Crystals of space group P3m1 that contain nitrogen: computed lattice parameter a and formation energy

The calculations covered 10 crystals of space group P3m1 that contain nitrogen. They were done in Quantum ESPRESSO 7.5 with PBE+D3(BJ). The table records the lattice parameter a and formation energy for each.

```
crystal	a (Å)	formation energy (eV/atom)
AlB3AsN3	2.6027	-0.763
Al2PN	3.4539	-0.700
Al3B5N8	2.6186	-0.584
SiGeN2	2.9430	-0.531
BaSiN2	3.3022	-0.334
In2B4AsN5	2.6336	-0.245
Al3B3Sb2N4	2.9213	0.084
Al2B4As3N3	2.8035	0.191
GaSbN2	3.2503	0.193
Al2As3P4N3	3.1825	0.224
```

In these crystals, the formation energy did not follow the lattice parameter a in any clear way. SiGeN2 and Al3B3Sb2N4 had nearly the same lattice parameter a, 2.9430 Å and 2.9213 Å. Their formation energy differed clearly: -0.531 eV/atom against 0.084 eV/atom.